# Crystals that contain chromium: net spin moment per atom and formation energy

Calculations with PBE in ABINIT 10.8.3 provided the net spin moment per atom and formation energy of the 11 crystals that contain chromium in the table. Values of the mean atomic mass were obtained from the formula, not from the calculations.

| crystal | net moment per atom (μB) | mean atomic mass (u) | formation energy (eV/atom) |
|---|---|---|---|
| K6CrIrF12 (R-3m) | 0.150 | 35.34 | -2.515 |
| MgCrO3 (cubic perovskite) | 0.400 | 24.86 | -1.801 |
| VCrCl2F6 (Fm-3m) | 0.300 | 28.78 | -1.785 |
| Ti2CrN3 (P-3m1) | 0.391 | 31.63 | -1.323 |
| NbCrCN (R3m) | 0.492 | 42.73 | -0.513 |
| NaCrP2S7 (C2) | 0.273 | 32.85 | -0.511 |
| CrMoB4 (P6/mmm) | 0.311 | 31.86 | -0.332 |
| CrMoB4 (Immm) | 0.271 | 31.86 | -0.308 |
| TiCr3N (R-3m) | 0.000 | 43.57 | -0.257 |
| Cr3GeN (R-3m) | 0.000 | 48.52 | -0.214 |
| Cr3SnN (Pm-3m) | 0.001 | 57.74 | -0.129 |

In general, the mean atomic mass is lower where the net spin moment per atom is larger. Compared with VCrCl2F6, NbCrCN has a larger net spin moment per atom (0.492 μB against 0.300 μB) and nevertheless a higher mean atomic mass (42.73 u against 28.78 u).